Calculated shear modulus, minimum optical phonon frequency and mean nearest-neighbour distance of crystals that contain indium

In this example we look at 12 crystals that contain indium. For each of them the table gives the shear modulus, minimum optical phonon frequency and mean nearest-neighbour distance, all calculated with PET-OMat-S using UPET 0.3.1.

| crystal | structure | shear modulus (GPa) | min. optical phonon at Γ (cm⁻¹) | mean nearest-neighbour distance (Å) |
|---|---|---|---|---|
| LaInAs | I4_1md | 20.9 | 40.50 | 2.9364 |
| Al11In | Amm2 | 9.7 | 36.26 | 2.8268 |
| InCo2Ni | I4/mmm | 45.8 | 130.68 | 2.6220 |
| In3AsP2 | I-4m2 | 29.1 | 55.35 | 2.6032 |
| ScInN2 | Pmmn | 100.9 | 109.04 | 2.2644 |
| AlIn7Sb5As3 | P3m1 | 19.7 | 18.25 | 2.7384 |
| In8Ni2AgAu | P422 | 13.8 | 35.55 | 2.8347 |
| Zr2AlInN4 | Cmmm | 74.0 | 104.38 | 2.1963 |
| Nb2InCoS2 | Pm | 55.5 | 88.62 | 2.3593 |
| GaIn2AsN2 | P3m1 | 34.3 | 28.64 | 2.2308 |
| YIn5N6 | C2/m | 87.5 | 104.40 | 2.3321 |
| Sc3InC | Pm-3m | 80.4 | 132.80 | 2.4669 |

- Reading down the column, we find that the mean nearest-neighbour distance is largest for LaInAs, at 2.9364 Å, and smallest for Zr2AlInN4, at 2.1963 Å.
- As a rule of thumb for this table, a larger mean nearest-neighbour distance mostly comes with a lower shear modulus, even if not every pair of crystals follows it.
- Not every pair follows the trend, however. Sc3InC has a larger mean nearest-neighbour distance than GaIn2AsN2, with 2.4669 Å compared with 2.2308 Å, but its shear modulus of 80.4 GPa is higher than the 34.3 GPa of GaIn2AsN2.
- Another case worth looking at is LaInAs, whose mean nearest-neighbour distance of 2.9364 Å is larger than the 2.8268 Å of Al11In, while its shear modulus of 20.9 GPa is nevertheless higher than the 9.7 GPa we find for Al11In.